## Computed lattice parameters c for crystals of space group P-31m that contain oxygen

Listed here are lattice parameters c for 7 crystals of space group P-31m that contain oxygen. The values were obtained from calculations with HSE06 in the unnamed code. Unlike the other columns, the mean atomic mass follows from the formula alone.

| crystal | c (Å) | mean atomic mass (u) |
|---|---|---|
| CaCo2O6 | 5.14 | 28 |
| SrTa2O6 | 5.34 | 61 |
| ZrGe2O6 | 4.57 | 37 |
| Li3AlGa2O6 | 4.98 | 24 |
| SrBi2O6 | 5.39 | 67 |
| SrRu2O6 | 5.16 | 43 |
| CoAs2O6 | 4.52 | 34 |

The largest lattice parameter c in the table is found for SrBi2O6 (5.39 Å), the smallest for CoAs2O6 (4.52 Å). Crystals with a higher mean atomic mass mostly have a larger lattice parameter c as well. An exception is seen for ZrGe2O6 and CaCo2O6: ZrGe2O6 has the higher mean atomic mass of the two (37 u against 28 u), yet its lattice parameter c is smaller (4.57 Å against 5.14 Å). A second departure is seen between CoAs2O6 and Li3AlGa2O6. The mean atomic mass is higher for CoAs2O6 (34 u) than for Li3AlGa2O6 (24 u), whereas the lattice parameter c is smaller for CoAs2O6 (4.52 Å) than for Li3AlGa2O6 (4.98 Å). Among the listed crystals, 3 contain strontium. Their mean lattice parameter c is 5.30 Å, compared with 4.80 Å for the rest.